The table below contains 8 crystals of space group C2/m, together with their minimum direct gaps as calculated in VASP with HSE06. The crystal structures had been relaxed with PBEsol before these calculations. The column of mean atomic mass requires no calculation, as it is determined by the formula.

| crystal | mean atomic mass (u) | minimum direct gap (eV) |
|---|---|---|
| LiO | 11 | 5.2 |
| MgV2O6 | 25 | 4.3 |
| Sc2Ti2O7 | 27 | 5.5 |
| Al3InO6 | 29 | 5.1 |
| Sc2Ti2S7 | 37 | 1.4 |
| Zn2SbAsO7 | 40 | 3.6 |
| ScInCu2O4 | 44 | 2.7 |
| Sc2Ti2Se7 | 67 | 0.9 |

The minimum direct gap ranges from 0.9 eV for Sc2Ti2Se7 to 5.5 eV for Sc2Ti2O7. The minimum direct gap broadly runs against the mean atomic mass: where the mean atomic mass is higher, the minimum direct gap is mostly smaller.

An exception is found in Sc2Ti2O7 and LiO: although the mean atomic mass of Sc2Ti2O7 is higher (27 u against 11 u), its minimum direct gap is larger than that of LiO (5.5 eV against 5.2 eV). The series Sc2Ti2O7 5.5 eV, Sc2Ti2S7 1.4 eV, Sc2Ti2Se7 0.9 eV exchanges one element for the next heavier member of its group. At each step, the minimum direct gap becomes smaller. Averaged over the 4 crystals that contain scandium, the minimum direct gap is 2.6 eV. For the remaining crystals the mean is 4.5 eV.